This table holds maximum gap near the Fermi level, change in volume per atom and distance to the site's neighbours for 11 point defects in crystals that contain oxygen. The values come from r2SCAN calculations in the unnamed code.

| crystal | crystal structure | defect | max. gap near the Fermi level (eV) | change in volume (%) | mean distance to neighbours (Å) |
|---|---|---|---|---|---|
| Li2GeO3 | Cmc2_1 | Si-doped, cell of 36 atoms | 4.60 | -1.3 | 1.6471 |
| WO3 | P4/nmm | 12.5% Ti | 1.44 | 0.1 | 1.9026 |
| MgCdSn2O6 | R3 | Al-doped, cell of 40 atoms | 2.49 | -2.1 | 1.9527 |
| GaInO3 | Cm | F-doped, cell of 30 atoms | 1.70 | 3.5 | 2.0345 |
| SnO2 | P4_2/mnm | N-doped, cell of 48 atoms | 1.81 | 0.5 | 2.1093 |
| SrRu2O6 | P-31m | F-doped, cell of 27 atoms | 0.24 | 2.1 | 2.1293 |
| BaZrO3 | cubic perovskite | H-doped, cell of 40 atoms | 3.79 | 0.2 | 2.1836 |
| Bi2SeO2 | I4/mmm | 25% In | 1.44 | 1.6 | 2.2267 |
| Y2Si2O7 | P2_1/m | Zr-doped, cell of 44 atoms | 4.69 | -0.7 | 2.3037 |
| KNbO3 | P4mm | S-doped, cell of 40 atoms | 1.32 | 3.5 | 2.3353 |
| LiNbO3 | R3c | 25% Cu | 1.39 | 1.4 | 2.3707 |

The change in volume per atom tends to be smaller where the maximum gap near the Fermi level is larger. One exception: F-doped GaInO3 has a larger maximum gap near the Fermi level than LiNbO3 with 25% Cu (1.70 eV against 1.39 eV), while its change in volume per atom is larger (3.5 % against 1.4 %).

Another pair runs against the tendency: N-doped SnO2 has the larger maximum gap near the Fermi level (1.81 eV, against 1.44 eV for WO3 with 12.5% Ti) but the larger change in volume per atom (0.5 %, against 0.1 %). The maximum gap near the Fermi level is largest for Zr-doped Y2Si2O7 (4.69 eV) and smallest for F-doped SrRu2O6 (0.24 eV).